## Table of point defects in crystals that contain carbon with change in volume per atom, distance to the site's neighbours and density of states near the Fermi level

The table lists change in volume per atom, distance to the site's neighbours and density of states near the Fermi level for 12 point defects in crystals that contain carbon. We compute all values with PBE in Quantum ESPRESSO.

```json
[
  {"crystal": "Si3GeC2", "crystal structure": "I-4m2", "defect": "25% N", "change in volume (%)": 9.1, "mean distance to neighbours (Å)": 1.88, "DOS within 0.4 eV of the Fermi level (states/eV per atom)": 0.2},
  {"crystal": "Cr4AlGaC2", "crystal structure": "P-6m2", "defect": "25% P", "change in volume (%)": 4.7, "mean distance to neighbours (Å)": 2.34, "DOS within 0.4 eV of the Fermi level (states/eV per atom)": 0.9},
  {"crystal": "Si2C", "crystal structure": "C2/m", "defect": "12.5% As", "change in volume (%)": 2.6, "mean distance to neighbours (Å)": 2.16, "DOS within 0.4 eV of the Fermi level (states/eV per atom)": 0.2},
  {"crystal": "Ti3CN2", "crystal structure": "P-3m1", "defect": "8.33% Hf", "change in volume (%)": 2.2, "mean distance to neighbours (Å)": 2.21, "DOS within 0.4 eV of the Fermi level (states/eV per atom)": 0.4},
  {"crystal": "VMoC", "crystal structure": "Cm", "defect": "25% Nb, +1% biaxial strain in the (11-20) plane", "change in volume (%)": 1.7, "mean distance to neighbours (Å)": 2.13, "DOS within 0.4 eV of the Fermi level (states/eV per atom)": 0.5},
  {"crystal": "Mo4BP2C", "crystal structure": "P-3m1", "defect": "Cl-doped, cell of 32 atoms", "change in volume (%)": 1.5, "mean distance to neighbours (Å)": 2.74, "DOS within 0.4 eV of the Fermi level (states/eV per atom)": 0.6},
  {"crystal": "Nb4AlC3", "crystal structure": "P6_3/mmc", "defect": "12.5% Hf", "change in volume (%)": 1.3, "mean distance to neighbours (Å)": 2.23, "DOS within 0.4 eV of the Fermi level (states/eV per atom)": 0.2},
  {"crystal": "Ti2CN", "crystal structure": "I4_1/amd", "defect": "12.5% B", "change in volume (%)": 0.6, "mean distance to neighbours (Å)": 2.17, "DOS within 0.4 eV of the Fermi level (states/eV per atom)": 0.3},
  {"crystal": "Ti4CN3", "crystal structure": "R-3m", "defect": "16.7% O", "change in volume (%)": 0.6, "mean distance to neighbours (Å)": 2.20, "DOS within 0.4 eV of the Fermi level (states/eV per atom)": 0.4},
  {"crystal": "TaNbCN", "crystal structure": "P3m1", "defect": "11.1% O, −0.5% biaxial strain in the (0001) plane", "change in volume (%)": 0.4, "mean distance to neighbours (Å)": 2.29, "DOS within 0.4 eV of the Fermi level (states/eV per atom)": 0.4},
  {"crystal": "WC", "crystal structure": "WC type", "defect": "B-doped, −3% biaxial strain in the (0001) plane, cell of 36 atoms", "change in volume (%)": 0.3, "mean distance to neighbours (Å)": 2.20, "DOS within 0.4 eV of the Fermi level (states/eV per atom)": 0.2},
  {"crystal": "Hf2Ti3C5", "crystal structure": "R-3m", "defect": "16.7% W", "change in volume (%)": 0.0, "mean distance to neighbours (Å)": 2.20, "DOS within 0.4 eV of the Fermi level (states/eV per atom)": 0.2}
]
```

For this set, knowing the density of states near the Fermi level tells us little about the change in volume per atom.